Calculations with PBEsol in SIESTA 5.4.2 provide the work function and surface energy of the 11 films with (10-11) faces compiled below.

```
crystal          crystal structure    film  work function (eV)  surface energy (J/m²)
Re(10-11)                 P6_3/mmc   8.7 Å                 4.5                   3.87
HfCu2P2(10-11)               P-3m1   8.6 Å                 5.2                   1.94
Al3Ni2(10-11)                 R-3m   9.5 Å                 4.2                   1.74
Fe2O3(10-11)                  R-3c   7.8 Å                 5.0                   1.71
Sc(10-11)                      hcp   5.0 Å                 2.6                   1.40
AlAu4(10-11)                  R-3m   5.1 Å                 4.8                   1.28
Ag2Au(10-11)             CdI2 type  12.0 Å                 4.8                   1.20
SrIn2(10-11)              P6_3/mmc   7.6 Å                 3.1                   0.93
NiTe2(10-11)             CdI2 type  11.1 Å                 4.9                   0.62
GeSb2Te4(10-11)               R-3m  11.0 Å                 4.4                   0.41
Ag4Te3(10-11)                 R-3m   7.2 Å                 5.1                   0.31
```

The surface energy shows no systematic dependence on the work function among these crystals. Although the work function of HfCu2P2(10-11) (5.2 eV) is close to that of Ag4Te3(10-11) (5.1 eV), the surface energy is 1.94 J/m² for HfCu2P2(10-11) and 0.31 J/m² for Ag4Te3(10-11).